### Calculated density and volume per atom of crystals of space group Pmm2

The following table holds calculated values. It gives the density and volume per atom for 16 crystals of space group Pmm2. The calculations used PBE in VASP 6.6.1. The mean atomic mass is fixed by the composition. It was not calculated.

```json
[
  {"crystal": "B", "density (g/cm³)": 2.3, "mean atomic mass (u)": 10.81, "volume per atom (Å³)": 7.9},
  {"crystal": "ReB3", "density (g/cm³)": 10.7, "mean atomic mass (u)": 54.66, "volume per atom (Å³)": 8.5},
  {"crystal": "Al3BN2", "density (g/cm³)": 3.1, "mean atomic mass (u)": 19.96, "volume per atom (Å³)": 10.7},
  {"crystal": "HfSn3O8", "density (g/cm³)": 7.8, "mean atomic mass (u)": 55.22, "volume per atom (Å³)": 11.8},
  {"crystal": "B4Sb3As", "density (g/cm³)": 5.8, "mean atomic mass (u)": 60.43, "volume per atom (Å³)": 17.2},
  {"crystal": "Al3BP4", "density (g/cm³)": 2.4, "mean atomic mass (u)": 26.96, "volume per atom (Å³)": 18.4},
  {"crystal": "ZnBe3Se4", "density (g/cm³)": 4.5, "mean atomic mass (u)": 51.04, "volume per atom (Å³)": 18.8},
  {"crystal": "Mg2ZnS3", "density (g/cm³)": 2.9, "mean atomic mass (u)": 35.03, "volume per atom (Å³)": 19.9},
  {"crystal": "Zr2AlSe4", "density (g/cm³)": 5.3, "mean atomic mass (u)": 75.04, "volume per atom (Å³)": 23.5},
  {"crystal": "Al5GaAs6", "density (g/cm³)": 3.8, "mean atomic mass (u)": 54.51, "volume per atom (Å³)": 23.5},
  {"crystal": "GaAl3As4", "density (g/cm³)": 4.0, "mean atomic mass (u)": 56.29, "volume per atom (Å³)": 23.6},
  {"crystal": "Ga3AlAs4", "density (g/cm³)": 4.7, "mean atomic mass (u)": 66.98, "volume per atom (Å³)": 23.7},
  {"crystal": "In2SiS", "density (g/cm³)": 4.8, "mean atomic mass (u)": 72.45, "volume per atom (Å³)": 25.0},
  {"crystal": "In3Sb", "density (g/cm³)": 6.9, "mean atomic mass (u)": 116.55, "volume per atom (Å³)": 28.0},
  {"crystal": "InSb", "density (g/cm³)": 6.7, "mean atomic mass (u)": 118.29, "volume per atom (Å³)": 29.4},
  {"crystal": "CsMg3", "density (g/cm³)": 2.3, "mean atomic mass (u)": 51.46, "volume per atom (Å³)": 37.9}
]
```

In most cases, the crystal with the higher density also has the higher mean atomic mass. Compare ReB3 with Zr2AlSe4. The density is higher for ReB3 (10.7 g/cm³ against 5.3 g/cm³). The mean atomic mass is lower for ReB3 (54.66 u against 75.04 u). This runs against the tendency. Why is Zr2AlSe4 the less dense crystal? Its atoms are heavier than those of ReB3. But they also occupy more space, with 23.5 Å³ per atom against 8.5 Å³. Density equals mean atomic mass over volume per atom. The larger volume outweighs the larger mass. Likewise, HfSn3O8 has a higher density than In2SiS, with 7.8 g/cm³ against 4.8 g/cm³. Despite this, the mean atomic mass of HfSn3O8 is lower than that of In2SiS, with 55.22 u against 72.45 u. In2SiS has heavier atoms than HfSn3O8. One might expect it to be denser. Yet its volume per atom is 25.0 Å³, while that of HfSn3O8 is 11.8 Å³. Because density is mean atomic mass over volume per atom, the extra room makes In2SiS less dense.